The table lists the maximum shift of a host atom and outward shift of the neighbours of 13 point defects in crystals that contain oxygen, all calculated with MACE-MPA-0 in MACE 0.3.16.

```
crystal    crystal structure                                                                         defect  max. shift of a host atom (Å)  mean outward shift of neighbours (Å)
CdSnO3                  C2/m                                            Sn-on-Cd antisite, cell of 30 atoms                          0.172                                  -0.1
AlCuO2              P6_3/mmc  Al-on-Cu antisite, −2.4% biaxial strain in the (0001) plane, cell of 32 atoms                          0.031                                   0.0
Ir2RuWO8                Pmmm                            O vacancy (next to 2 Ir and 1 Ru), cell of 23 atoms                          0.171                                   0.0
Zr4O                   Pm-3m                                                    O vacancy, cell of 39 atoms                          0.012                                   0.0
WMoO6                 P4/nmm                                             W-on-Mo antisite, cell of 32 atoms                          0.017                                   0.0
Mg4MnO5                 R-3m                                      O vacancy (site 3 of 3), cell of 39 atoms                          0.044                                   0.0
MnSiO4                  Cmmm                                                   Mn vacancy, cell of 35 atoms                          0.118                                   0.1
Si3GeO8                   P1                              Ge-on-Si antisite (site 2 of 3), cell of 24 atoms                          0.464                                   0.1
MgAl4CdO8              F-43m                                            Mg-on-Al antisite, cell of 28 atoms                          0.175                                   0.1
Mg5CdO6                 C2/m                                     Mg vacancy (site 2 of 3), cell of 35 atoms                          0.231                                   0.2
MgO                 wurtzite                                                   Mg vacancy, cell of 47 atoms                          0.483                                   0.3
TiVO4                   Cmmm                             O vacancy (next to 2 Ti and 1 V), cell of 23 atoms                          0.340                                   0.3
La2O3                  P-3m1                                                   La vacancy, cell of 29 atoms                          1.068                                   0.4
```

The maximum shift of a host atom ranges from 0.012 Å for the O vacancy in Zr4O to 1.068 Å for the La vacancy in La2O3. There is a tendency for the maximum shift of a host atom to be larger in crystals whose outward shift of the neighbours is larger. The Al-on-Cu antisite in AlCuO2 and the Sn-on-Cd antisite in CdSnO3 go against the tendency. With 0.0 Å against -0.1 Å, the outward shift of the neighbours of the Al-on-Cu antisite in AlCuO2 is larger, while its maximum shift of a host atom, 0.031 Å, is smaller than that of the Sn-on-Cd antisite in CdSnO3, 0.172 Å. The trend also fails for the Mg vacancy in Mg5CdO6 relative to the Ge-on-Si antisite in Si3GeO8. Although its outward shift of the neighbours is larger (0.2 Å versus 0.1 Å), the Mg vacancy in Mg5CdO6 has a maximum shift of a host atom of 0.231 Å, which is smaller than the 0.464 Å of the Ge-on-Si antisite in Si3GeO8.